Films with (110) faces: ionisation energy, electron affinity and band gap

This table covers 18 films with (110) faces. Listed are ionisation energy, electron affinity and band gap, calculated at the HSE06@PBE level with GPAW 26.7.0. Before the calculations, each structure was relaxed with PBE.

```
crystal       crystal structure                     film  ionisation energy (eV)  electron affinity (eV)  band gap (eV)
Ca3BN3(110)              P4/mmm                   12.6 Å                    3.51                   1.782          1.728
GaSb(110)                     –  11 Å, Sb at the surface                    4.76                   3.828          0.937
InSb(110)                     –  12 Å, Sb at the surface                    4.80                   3.901          0.899
HfGeTe4(110)             Cmc2_1                    7.7 Å                    5.08                   4.098          0.983
Ga2SbP(110)                   –    9 Å, P at the surface                    5.15                   4.394          0.758
Na2Se(110)         antifluorite                   19.4 Å                    5.28                   2.521          2.755
SiSn(110)           zinc blende          4.3 Å, H-capped                    5.37                   2.801          2.566
ZnSe2(110)                 Pa-3                    6.7 Å                    5.65                   4.075          1.572
CdTe(110)                     –   9 Å, Te at the surface                    5.72                   3.706          2.013
Ga2InP3(110)             Cmc2_1                    7.8 Å                    5.86                   3.418          2.446
MgSiN2(110)               I-42d                    4.9 Å                    5.93                   2.728          3.197
AlP(110)            zinc blende                    5.8 Å                    6.06                   4.937          1.121
Li2O(110)          antifluorite                    8.2 Å                    6.13                   1.344          4.782
Cd3Se2S(110)                  –   13 Å, S at the surface                    6.30                   4.530          1.774
SnSeS(110)                 Imma                   10.8 Å                    6.42                   5.131          1.290
KCl(110)              CsCl type                   10.8 Å                    6.58                   1.126          5.450
AlN(110)            zinc blende                    6.2 Å                    6.68                   2.975          3.707
YNbO4(110)                 C2/c                    4.8 Å                    7.38                   1.597          5.787
```

At the top of the ionisation energy range is YNbO4(110) with 7.38 eV. At the bottom is Ca3BN3(110) with 3.51 eV. The table shows a tendency for ionisation energy to be higher where band gap is larger. Na2Se(110) and SnSeS(110) do not fit this pattern. Band gap is larger for Na2Se(110) (2.755 eV against 1.290 eV), while its ionisation energy is lower (5.28 eV against 6.42 eV).